## Ionisation energy and minimum direct gap of films that contain arsenic

Below are the ionisation energy and minimum direct gap of 7 films that contain arsenic. The calculations used PBEsol as implemented in GPAW. The geometries used here come from earlier relaxations with LDA.

| crystal | crystal structure | film | ionisation energy (eV) | minimum direct gap (eV) |
|---|---|---|---|---|
| Al2AsP(11-20) | P3m1 | 9.8 Å | 5.6 | 1.7 |
| Ga2AsP(11-20) | R3m | 9.7 Å | 5.1 | 1.1 |
| Al3GaSbAs3(010) | Cm | 10.2 Å | 5.1 | 0.9 |
| Si15As2N18(0001) | – | 7 Å, As at the surface | 5.2 | 1.2 |
| GaInAsN(11-20) | R3m | 7.1 Å | 4.5 | 0.5 |
| Ga3AlAs4(010) | Cm | 7.9 Å | 5.2 | 1.7 |
| GaInSbAs(11-20) | P3m1 | 8.5 Å | 4.9 | 1.1 |

For the 3 entries that contain aluminium, the mean minimum direct gap comes to 1.4 eV. The other entries average 1.0 eV. Compared pair by pair, the crystal whose minimum direct gap is larger usually has the higher ionisation energy too. GaInSbAs(11-20) and Al3GaSbAs3(010) go against this tendency. GaInSbAs(11-20) has the larger minimum direct gap (1.1 eV against 0.9 eV), yet its ionisation energy is lower: 4.9 eV against 5.1 eV.